### Table of effective electron mass and volume per atom for crystals that contain oxygen

This entry holds the effective electron mass and volume per atom of 11 crystals that contain oxygen, as calculated with revPBE in SIESTA 5.4.2.

| crystal | structure | electron mass (mₑ) | volume per atom (Å³) |
|---|---|---|---|
| HfSiSnO6 | P222_1 | 0.813 | 20.687 |
| TiO2 | P6_222 | 1.201 | 20.299 |
| SrZrO3 | cubic perovskite | 0.512 | 14.833 |
| Ba2ZrTiO6 | P4/mmm | 0.635 | 14.298 |
| InPN2O | Cm | 0.376 | 14.041 |
| ScAlAg2O4 | P-3m1 | 0.448 | 13.101 |
| ZnRh2O4 | spinel | 0.522 | 11.694 |
| Zr2GeSnO8 | I-42m | 0.391 | 11.572 |
| Li2WGeO6 | P4/m | 0.305 | 10.677 |
| Mg4ZnO5 | I4/m | 0.305 | 10.090 |
| Si3SnO8 | P2/m | 0.385 | 9.318 |

There is a tendency for volume per atom and effective electron mass to go up together, with some exceptions. For InPN2O and ZnRh2O4 the order is different: InPN2O has the larger volume per atom (14.041 Å³ versus 11.694 Å³), while its effective electron mass (0.376 mₑ) is smaller than that of ZnRh2O4 (0.522 mₑ). The same kind of departure appears for Li2WGeO6 and Si3SnO8. Here Li2WGeO6 reaches a larger volume per atom, 10.677 Å³ as opposed to 9.318 Å³, and still its effective electron mass is smaller, at 0.305 mₑ compared with 0.385 mₑ for Si3SnO8.

Calculations of this kind do not show whether all of these crystals can be made. Some of them exist only on paper.